**Table of formation energy and band gap for crystals of space group P2_1/m that contain germanium**

For 7 crystals of space group P2_1/m that contain germanium, the formation energy and band gap were calculated with LDA, using CP2K 2026.2, and are collected in the table. No calculation is involved in the mean atomic mass, which is fixed by the formula.

```
crystal   mean atomic mass (u)  formation energy (eV/atom)  band gap (eV)
Ge2SiN4                  32.77                     -0.8083            3.5
GeSnO4                   42.56                     -1.7899            1.5
Ge3P2N2                  43.98                      0.0333            0.3
Ge2SnN4                  45.71                     -0.2801            1.7
Ni2SiGe                  54.53                     -0.4230            0.0
Ni4SiGe3                 60.09                     -0.3615            0.0
SiGeSn2                  84.53                      0.0742            0.2
```

A mean band gap of 1.8 eV is found for the 3 crystals that contain nitrogen. For the others, the mean is 0.4 eV. Crystals with a higher mean atomic mass mostly have a smaller band gap. Not all crystals follow this pattern. For SiGeSn2, the mean atomic mass is 84.53 u and thus higher than the 54.53 u of Ni2SiGe, while the band gap of SiGeSn2 (0.2 eV) is larger than that of Ni2SiGe (0.0 eV).

With LDA, band gaps are usually obtained smaller than measured.